The table lists the electron affinity, ionisation energy and band gap of 6 films that contain aluminium, calculated with PBEsol in VASP 6.6.1.

| crystal | crystal structure | film | electron affinity (eV) | ionisation energy (eV) | band gap (eV) |
|---|---|---|---|---|---|
| AlGa2Sb3(100) | Imm2 | 4.3 Å | 3.849 | 4.932 | 1.083 |
| AlGa2N3(110) | – | 10 Å, Al at the surface | 3.814 | 5.586 | 1.772 |
| Sc4AlN5(100) | I4/m | 13.9 Å | 3.305 | 3.692 | 0.388 |
| AlCuO2(11-20) | P6_3/mmc | 7.1 Å | 3.191 | 4.720 | 1.528 |
| AlN(001) | – | 10 Å, Al at the surface | 1.456 | 4.848 | 3.392 |
| Sc2Al3B5N10(11-20) | – | 7 Å, Sc at the surface | 1.307 | 3.322 | 2.014 |

Crystals with a larger electron affinity tend to have a smaller band gap. A departure from this pattern appears for AlGa2Sb3(100) and Sc4AlN5(100). The electron affinity is larger for AlGa2Sb3(100) (3.849 eV) than for Sc4AlN5(100) (3.305 eV), yet the band gap is larger for AlGa2Sb3(100) (1.083 eV) than for Sc4AlN5(100) (0.388 eV). The largest band gap in the table belongs to AlN(001), at 3.392 eV, and the smallest band gap to Sc4AlN5(100), at 0.388 eV.